Point defects in crystals that contain tin: change in volume per atom and maximum gap near the Fermi level

I ran rVV10 calculations in the unnamed plane-wave code for 10 point defects in crystals that contain tin. The table gives their change in volume per atom and maximum gap near the Fermi level.

| crystal | crystal structure | defect | change in volume (%) | max. gap near the Fermi level (eV) |
|---|---|---|---|---|
| SnSb2Te4 | R-3m | I-doped, cell of 28 atoms | 1.5 | 0.3 |
| Ge7SnSe8 | Cm | Bi-doped, cell of 32 atoms | 1.0 | 0.5 |
| GeSnI2Br2 | P2/m | Sb-doped, cell of 24 atoms | 0.4 | 1.4 |
| SnPbTeSe | R3m | Bi-doped, cell of 28 atoms | -0.5 | 0.3 |
| GeSnSe2 | Pmn2_1 | As-doped, cell of 32 atoms | -0.8 | 0.5 |
| Ge4SnTe4S | R3m | Br-doped, cell of 30 atoms | -1.0 | 0.7 |
| SnS2 | P6_3mc | 25% Se | -1.6 | 0.6 |
| SnPb3O4 | I4mm | Sb-doped, cell of 32 atoms | -1.7 | 0.8 |
| SnBiSbTe4 | C2/m | Ag-doped, cell of 42 atoms | -1.7 | 0.3 |
| SnC | P6_3mc | 25% V, +0.8% biaxial strain in the (0001) plane | -4.3 | 0.4 |

I-doped SnSb2Te4 comes out with the largest change in volume per atom, 1.5 %. At the other end is SnC with 25% V, with -4.3 %. I see no clear relation between maximum gap near the Fermi level and change in volume per atom in this table.